**The density of states near the Fermi level and work function of films with (001) faces**

This table collects calculated density of states near the Fermi level and work function for 10 films with (001) faces. The calculations were carried out in SIESTA with PBE. The crystal structures had already been relaxed with PBEsol before these calculations were done.

| crystal | crystal structure | film | DOS within 0.2 eV of the Fermi level (states/eV per atom) | work function (eV) |
|---|---|---|---|---|
| Pd(001) | – | 10 Å, Pd at the surface | 2.0 | 4.9 |
| VO2(001) | P4_2/mnm | 5.6 Å | 0.5 | 4.7 |
| VNi2(001) | Immm | 11.3 Å | 1.2 | 4.5 |
| TiSiGe(001) | P2/c | 12.0 Å | 0.6 | 4.5 |
| TaW2(001) | Fmmm | 13.5 Å | 0.6 | 4.5 |
| NiPt3Ru(001) | – | 14 Å, Ni at the surface | 1.3 | 4.3 |
| PtSn4(001) | Ccce | 9.6 Å | 0.5 | 4.2 |
| Co(001) | Fd-3m | 7.5 Å | 1.2 | 4.1 |
| Mo2C(001) | Pbcn | 10.4 Å | 0.7 | 3.2 |
| Y5Ru2(001) | C2/c | 10.7 Å | 0.8 | 2.6 |

Looking at the work function, the two ends of the range are Pd(001) at 4.9 eV and Y5Ru2(001) at 2.6 eV. For these crystals, the work function and the density of states near the Fermi level seem to vary independently of each other.